# Table of substitution energy and distance to the site's neighbours for arsenic-doped crystals

Table lists 10 arsenic-doped crystals with substitution energy and distance to the site's neighbours, calculated with PBE+D3(BJ) in VASP 6.6.1.

```
crystal	crystal structure	defect	substitution energy (eV)	mean distance to neighbours (Å)
VSe2	CdI2 type	As-doped, cell of 27 atoms	0.966	2.4970
Li3LaSeC	P3m1	As-doped, cell of 24 atoms	1.931	2.5784
Sb2Se3	Pnma	As-doped, cell of 40 atoms	1.234	2.7207
NbWTe2Se2	P3m1	As-doped, cell of 24 atoms	1.419	2.5458
Hf3TiSe8	P2/m	As-doped, cell of 24 atoms	1.828	2.6474
ZrHfSe2S2	P-3m1	As-doped, cell of 24 atoms	2.534	2.6703
BiSbTe2Se	R3m	As-doped, cell of 30 atoms	0.693	2.8034
Pt3Te2Se4	P3m1	As-doped, cell of 36 atoms	0.101	2.5238
W3MoSe6S2	P3m1	As-doped, cell of 36 atoms	1.816	2.5256
Mo2TeSe3	P3m1	As-doped, −3% biaxial strain in the (0001) plane, cell of 24 atoms	1.392	2.5275
```

Of all entries, As-doped ZrHfSe2S2 has the highest substitution energy and As-doped Pt3Te2Se4 the lowest (2.534 eV and 0.101 eV). Checked distance to the site's neighbours against substitution energy: no clear connection in these data. The distance to the site's neighbours of As-doped Pt3Te2Se4 (2.5238 Å) is close to that of As-doped W3MoSe6S2 (2.5256 Å), but their substitution energy values are 0.101 eV and 1.816 eV. The defects considered carry no charge, and their energies assume atoms exchanged with the pure elements.